Crystals that contain germanium and their formation energy and elastic constant C12

Calculations with MACE-MPA-0 in MACE provide the formation energy and elastic constant C12 of 14 crystals that contain germanium, which are given in the table below. Unlike the other columns, the mean atomic mass is not calculated but taken from the formula.

```
crystal,structure,formation energy (eV/atom),mean atomic mass (u),C12 (GPa)
Sr2TiGeO6,Fm-3m,-2.859,39.2,104
CsGeI2Br,P4/mmm,-1.074,107.8,8
GeSn9,R3m,0.020,114.1,30
Ge5Sn4Pb,R3m,0.100,104.5,31
Co3NiSi3Ge,R3,-0.472,49.0,152
NiRuSiGe,P4mm,-0.298,65.1,139
ZnGeBi2O6,R3,-1.523,65.2,105
Ru2Si3Ge,Pn-3m,-0.188,59.8,167
Co5Ru2Si2Ge2,P3m1,-0.183,63.5,186
ZnCr6GeC2,P4/mmm,0.030,47.4,102
Ta3MoSi4Ge4,I4mm,-0.274,86.8,48
CuGeSbSe,R3m,-0.114,84.2,36
GePb2C,P3m1,0.945,124.8,36
NiRu2SiGe2,P3m1,-0.204,72.4,207
```

In general, a higher mean atomic mass goes together with a lower elastic constant C12. Compare NiRu2SiGe2 with Sr2TiGeO6. The mean atomic mass is higher for NiRu2SiGe2 (72.4 u, against 39.2 u), while the elastic constant C12 of NiRu2SiGe2 is higher (207 GPa, against 104 GPa).

A further exception is found when NiRuSiGe is compared with ZnCr6GeC2: NiRuSiGe has the higher mean atomic mass (65.1 u against 47.4 u), yet its elastic constant C12 is higher than that of ZnCr6GeC2 (139 GPa against 102 GPa). For the 4 crystals that contain ruthenium, the elastic constant C12 averages 175 GPa, against 65 GPa for the other crystals. The elastic constant C12 ranges from 8 GPa for CsGeI2Br to 207 GPa for NiRu2SiGe2.